Computed volume per atom, density and band gap for crystals of space group Fm-3m that contain fluorine

We calculated the volume per atom, density and band gap of 10 crystals of space group Fm-3m that contain fluorine with optB88-vdW, using CP2K, and list them in the following table.

```
crystal    volume per atom (Å³)  density (g/cm³)  band gap (eV)
K2NaRhF6                  14.61             3.62           2.01
K2TeBrF6                  23.40             2.84           0.00
LuYF6                     20.23             3.88           6.35
Cs2SeBrF6                 22.15             4.04           0.00
Cs2TeBrF6                 24.58             3.97           0.00
K2NaAlF6                  13.35             3.01           7.31
Rb2TeBrF6                 23.56             3.47           0.00
K2NaInF6                  15.87             3.45           5.35
Cs2SBrF6                  20.83             3.92           0.00
K2NaScF6                  15.03             2.87           7.11
```

The band gap is usually smaller where the volume per atom is larger. Exceptions exist. One is LuYF6, whose volume per atom of 20.23 Å³ is larger than the 14.61 Å³ of K2NaRhF6, while its band gap of 6.35 eV is larger than the 2.01 eV of K2NaRhF6.